This step of the workflow collects the outward shift of the neighbours and density of states near the Fermi level of 9 point defects in crystals that contain titanium, each calculated with r2SCAN using VASP.

| crystal | crystal structure | defect | mean outward shift of neighbours (Å) | DOS within 0.4 eV of the Fermi level (states/eV per atom) |
|---|---|---|---|---|
| TiW | CsCl type | W-on-Ti antisite, cell of 32 atoms | -0.04 | 1.351 |
| Ti3Be2Ga | P-3m1 | Be-on-Ti antisite (next to 6 Be, 2 Ga and 6 Ti), cell of 36 atoms | -0.12 | 0.577 |
| TiPt3Si4 | Pm | Pt vacancy (site 1 of 3), cell of 31 atoms | -0.09 | 0.424 |
| Zr2Ti3N5 | C2/m | Ti-on-Zr antisite, cell of 30 atoms | -0.05 | 0.408 |
| Ti4CN3 | Cmmm | C-on-N antisite (site 1 of 2), cell of 32 atoms | -0.02 | 0.341 |
| TiNbMoSi6 | P2 | Nb-on-Ti antisite, cell of 36 atoms | 0.02 | 0.305 |
| Ti5CN4 | C2/m | Ti vacancy (next to 1 C and 5 N), cell of 29 atoms | 0.08 | 0.292 |
| Zr2HfTiN4 | Pmm2 | Zr vacancy (site 1 of 2), cell of 31 atoms | 0.08 | 0.292 |
| HfTi2CN2 | P3m1 | Hf vacancy, cell of 23 atoms | 0.08 | 0.251 |

- If only the 5 crystals that contain nitrogen are considered, the mean outward shift of the neighbours is 0.03 Å. The remaining crystals give a mean of -0.06 Å.
- As a general tendency, the outward shift of the neighbours and the density of states near the Fermi level move in opposite directions: crystals whose outward shift of the neighbours is larger usually have a lower density of states near the Fermi level.
- This does not hold for the W-on-Ti antisite in TiW and the Pt vacancy in TiPt3Si4. Although the W-on-Ti antisite in TiW has the larger outward shift of the neighbours of the two (-0.04 Å against -0.09 Å), its density of states near the Fermi level is higher, at 1.351 states/eV per atom against 0.424 states/eV per atom.